## A comparison of crystals of three elements by longitudinal speed of sound, Debye temperature, volume per atom and effective hole mass

My calculations with PBEsol in SIESTA gave the longitudinal speed of sound, Debye temperature, volume per atom and effective hole mass of the 6 crystals of three elements shown in the table.

| crystal | longitudinal speed of sound (km/s) | elastic Debye temperature (K) | volume per atom (Å³) | hole mass (mₑ) |
|---|---|---|---|---|
| AlGa2P3 (I-4m2) | 6.562 | 455.62 | 20.535 | 0.249 |
| CsBaH3 (cubic perovskite) | 3.107 | 196.99 | 27.006 | 0.647 |
| LuYO3 (P3m1) | 5.262 | 354.76 | 12.944 | 0.853 |
| Li2AgCl3 (Immm) | 4.213 | 280.23 | 18.246 | 1.323 |
| Ca3PbF8 (Pm-3m) | 5.306 | 374.16 | 14.333 | 2.215 |
| CaPb3F8 (Pm-3m) | 4.135 | 267.70 | 16.224 | 2.381 |

The longitudinal speed of sound ranges from 3.107 km/s for CsBaH3 to 6.562 km/s for AlGa2P3. Sorting by Debye temperature and sorting by longitudinal speed of sound gave me the same ranking of the crystals, with no exceptions.